# Mean nearest-neighbour distance and density for crystals of space group I4/mmm

For 17 crystals of space group I4/mmm, the mean nearest-neighbour distance and density below were calculated with CHGNet 0.3.0 using the chgnet package. Mean atomic mass is derived from composition and is not a calculated result.

```json
[
  {"crystal": "Sr2RuO4", "mean atomic mass (u)": 49, "mean nearest-neighbour distance (Å)": 2.1383, "density (g/cm³)": 5.7},
  {"crystal": "NbPd3", "mean atomic mass (u)": 103, "mean nearest-neighbour distance (Å)": 2.8063, "density (g/cm³)": 10.9},
  {"crystal": "LaNi2B2C", "mean atomic mass (u)": 48, "mean nearest-neighbour distance (Å)": 1.8989, "density (g/cm³)": 6.8},
  {"crystal": "LaFe2Si2", "mean atomic mass (u)": 61, "mean nearest-neighbour distance (Å)": 2.4656, "density (g/cm³)": 6.2},
  {"crystal": "Hf4TiN5", "mean atomic mass (u)": 83, "mean nearest-neighbour distance (Å)": 2.1958, "density (g/cm³)": 12.2},
  {"crystal": "NbSi2", "mean atomic mass (u)": 50, "mean nearest-neighbour distance (Å)": 2.6657, "density (g/cm³)": 5.5},
  {"crystal": "Nd2NiO4", "mean atomic mass (u)": 59, "mean nearest-neighbour distance (Å)": 2.1151, "density (g/cm³)": 7.4},
  {"crystal": "Ba2Ti2Fe2As4O", "mean atomic mass (u)": 73, "mean nearest-neighbour distance (Å)": 2.5120, "density (g/cm³)": 5.9},
  {"crystal": "Co", "mean atomic mass (u)": 59, "mean nearest-neighbour distance (Å)": 2.4349, "density (g/cm³)": 8.9},
  {"crystal": "TaPd3", "mean atomic mass (u)": 125, "mean nearest-neighbour distance (Å)": 2.7984, "density (g/cm³)": 13.3},
  {"crystal": "In2CdF4", "mean atomic mass (u)": 60, "mean nearest-neighbour distance (Å)": 2.2366, "density (g/cm³)": 5.1},
  {"crystal": "Sr2TiO4", "mean atomic mass (u)": 41, "mean nearest-neighbour distance (Å)": 2.1298, "density (g/cm³)": 4.9},
  {"crystal": "Sc2SeO2", "mean atomic mass (u)": 40, "mean nearest-neighbour distance (Å)": 2.2918, "density (g/cm³)": 4.5},
  {"crystal": "Dy2TeO2", "mean atomic mass (u)": 97, "mean nearest-neighbour distance (Å)": 2.4855, "density (g/cm³)": 8.4},
  {"crystal": "LaIr2Si2", "mean atomic mass (u)": 116, "mean nearest-neighbour distance (Å)": 2.5849, "density (g/cm³)": 10.8},
  {"crystal": "VIr3", "mean atomic mass (u)": 157, "mean nearest-neighbour distance (Å)": 2.7087, "density (g/cm³)": 18.5},
  {"crystal": "Sr2SnO4", "mean atomic mass (u)": 51, "mean nearest-neighbour distance (Å)": 2.1647, "density (g/cm³)": 5.5}
]
```

Mean atomic mass and mean nearest-neighbour distance tend to rise together: a higher mean atomic mass mostly means a larger mean nearest-neighbour distance. Against this, Hf4TiN5 has a higher mean atomic mass than NbSi2 (83 u against 50 u) but a smaller mean nearest-neighbour distance (2.1958 Å against 2.6657 Å). The mean nearest-neighbour distance is largest for NbPd3 and smallest for LaNi2B2C, at 2.8063 Å and 1.8989 Å.